Calculated substitution energy, distance to the site's neighbours, density of states near the Fermi level and change in volume per atom of point defects in crystals that contain nitrogen

This table collects the substitution energy, distance to the site's neighbours, density of states near the Fermi level and change in volume per atom of 8 point defects in crystals that contain nitrogen. The values come from HSE06 calculations carried out in the unnamed code.

| crystal | crystal structure | defect | substitution energy (eV) | mean distance to neighbours (Å) | DOS within 0.4 eV of the Fermi level (states/eV per atom) | change in volume (%) |
|---|---|---|---|---|---|---|
| Ti2GaN | P6_3/mmc | Ge-doped, cell of 32 atoms | 0.0 | 2.86 | 0.3 | −0.3 |
| WN | WC type | Rh-doped, cell of 36 atoms | −0.8 | 2.34 | 0.3 | 0.6 |
| TiN | rock salt | Li-doped, cell of 32 atoms | 1.3 | 2.12 | 0.3 | −0.7 |
| HfN | rock salt | Re-doped, cell of 32 atoms | 4.6 | 2.28 | 0.3 | −1.0 |
| TaN | WC type | V-doped, cell of 36 atoms | 0.2 | 2.20 | 0.0 | −1.0 |
| Ti2N | I4_1/amd | Se-doped, cell of 30 atoms | 5.1 | 2.32 | 0.3 | 5.1 |
| NbN | WC type | Cr-doped, cell of 36 atoms | 3.2 | 2.18 | 0.1 | −1.4 |
| MoN | WC type | Bi-doped, cell of 36 atoms | 5.1 | 2.40 | 0.4 | 4.0 |

The change in volume per atom ranges from −1.4 % for Cr-doped NbN to 5.1 % for Se-doped Ti2N. Crystals with a higher density of states near the Fermi level tend to have a larger change in volume per atom as well. Compare Cr-doped NbN and V-doped TaN. The density of states near the Fermi level is higher for Cr-doped NbN (0.1 states/eV per atom) than for V-doped TaN (0.0 states/eV per atom), while the change in volume per atom is smaller for Cr-doped NbN (−1.4 %) than for V-doped TaN (−1.0 %). The energies refer to neutral defects, with the pure elements as the source and sink of atoms.